## Calculated values of Young's modulus, elastic constant C12 and elastic constant C44 for crystals that contain strontium

The table lists the Young's modulus, elastic constant C12 and elastic constant C44 of 15 crystals that contain strontium, calculated with PET-OMat-S in UPET.

```
crystal	structure	Young's modulus (GPa)	C12 (GPa)	C44 (GPa)
Sr2TiCrO6	P4/mmm	231.8	112	107.9
BaSrHf2O6	Fm-3m	247.1	80	87.3
Sr2MnOsO6	P4/mmm	146.7	84	70.6
BaSrRu2O6	Fm-3m	175.9	110	69.2
SrNbO3	cubic perovskite	187.3	91	51.2
BaSrTa2O6	P4/mmm	195.6	99	50.5
SrCaLi2H6	P4/mmm	106.8	12	47.5
SrCoNO2	P4/mmm	120.2	86	37.0
SrLi2PbH6	P4/mmm	82.3	20	31.6
SrTi2Si2	P-3m1	44.9	60	28.7
SrAlPt	P-6m2	40.0	82	21.2
Sr2PCl	R-3m	44.0	18	14.0
Sr2MnHgO4	P4/mmm	56.5	40	7.3
BaSrGe	half-Heusler	26.2	9	5.9
SrLi4	P6_3/mmc	16.3	9	5.1
```

The elastic constant C44 was highest for Sr2TiCrO6, with 107.9 GPa, and lowest for SrLi4, with 5.1 GPa. Where the elastic constant C44 was higher, the Young's modulus was usually higher too. Sr2MnOsO6 and BaSrTa2O6 went against this tendency. Sr2MnOsO6 had the higher elastic constant C44 (70.6 GPa against 50.5 GPa), yet its Young's modulus (146.7 GPa) was lower than that of BaSrTa2O6 (195.6 GPa). The comparison of SrAlPt with Sr2MnHgO4 also went against the tendency: with the higher elastic constant C44 of the two (21.2 GPa against 7.3 GPa), SrAlPt still had the lower Young's modulus (40.0 GPa against 56.5 GPa). Averaged over the 8 crystals that contain oxygen, the elastic constant C44 was 60.1 GPa, against 22.0 GPa for the rest.